Logged here are 14 crystals of space group R-3m that contain lithium with their band gaps, computed at the LDA level using Quantum ESPRESSO 7.5. The crystal structures had been relaxed beforehand with PBEsol. The mean atomic mass given in the table is simply taken from the formula of each crystal.

```
crystal     mean atomic mass (u)  band gap (eV)
Li                             7          0.000
Li9PN2                        10          0.971
Li9P2N                        12          0.943
Li4NCl                        13          1.667
LiAlO2                        16          6.407
LiTiO2                        22          0.000
LiCrO2                        23          0.530
Li4Fe3NiO8                    24          0.000
LiGaO2                        27          4.000
LiAg3H4F8                     30          1.608
Li4NiRu3O8                    32          0.000
KLiI2O8                       36          2.011
LiWO2                         56          0.000
LiYSe2                        63          1.310
```

Sorting by mean atomic mass does not bring the band gap into any recognisable order here. It should be kept in mind that calculations of this sort leave open whether all these crystals can be made, and that some are only hypothetical.